Computed values of outward shift of the neighbours, maximum shift of a host atom and defect formation energy across antimony vacancies

This section reports calculated outward shift of the neighbours, maximum shift of a host atom and defect formation energy for 11 antimony vacancies. All values were obtained with r2SCAN as implemented in VASP.

```
crystal	crystal structure	defect	mean outward shift of neighbours (Å)	max. shift of a host atom (Å)	defect formation energy (eV)
AlGa2Sb3	P3m1	Sb vacancy (next to 3 Al and 1 Ga), cell of 23 atoms	-0.16	0.8	3.6
Al3GaSbN3	–	Sb vacancy, sheet, cell of 31 atoms	0.05	0.3	0.1
AlIn2Sb3	P3m1	Sb vacancy (next to 1 Al and 3 In), cell of 23 atoms	-0.23	0.8	2.6
Mg3Sb2P4	P-43m	Sb vacancy (site 2 of 2), cell of 35 atoms	0.23	0.2	-0.2
InAlSb2	R3m	Sb vacancy (next to 3 Al and 1 In), cell of 27 atoms	-0.68	3.0	3.6
AlGa2Sb2As	P3m1	Sb vacancy (next to 3 Al and 1 Ga), cell of 23 atoms	-0.18	0.7	3.5
Ga2In3Sb2As3	R3m	Sb vacancy (next to 4 In), cell of 29 atoms	-0.33	0.6	1.6
Al2Ga2Sb3As	Pm	Sb vacancy (site 3 of 3), cell of 31 atoms	-0.32	0.9	2.9
Na2SrCdSb2	Pmc2_1	Sb vacancy (next to 2 Cd, 6 Na and 1 Sr), cell of 23 atoms	-0.02	0.4	2.3
Y3Au3Sb4	I-43d	Sb vacancy, cell of 39 atoms	-0.08	0.1	2.7
FeNiSb	R3m	Sb vacancy, cell of 23 atoms	0.02	0.1	3.6
```

The largest outward shift of the neighbours in the table belongs to the Sb vacancy in Mg3Sb2P4 (0.23 Å), the smallest to the Sb vacancy in InAlSb2 (-0.68 Å). There is a general tendency for the outward shift of the neighbours to be smaller in crystals with a larger maximum shift of a host atom. Not every pair follows the trend, however. The Sb vacancy in AlGa2Sb3 has a larger maximum shift of a host atom than the Sb vacancy in Ga2In3Sb2As3, with 0.8 Å compared with 0.6 Å, but its outward shift of the neighbours of -0.16 Å is larger than the -0.33 Å of the Sb vacancy in Ga2In3Sb2As3. The mean outward shift of the neighbours is -0.41 Å for the 3 crystals that contain indium and -0.06 Å for all other crystals in the table.

Energies are reported for neutral defects, taking the pure elements as the reservoirs for exchanged atoms.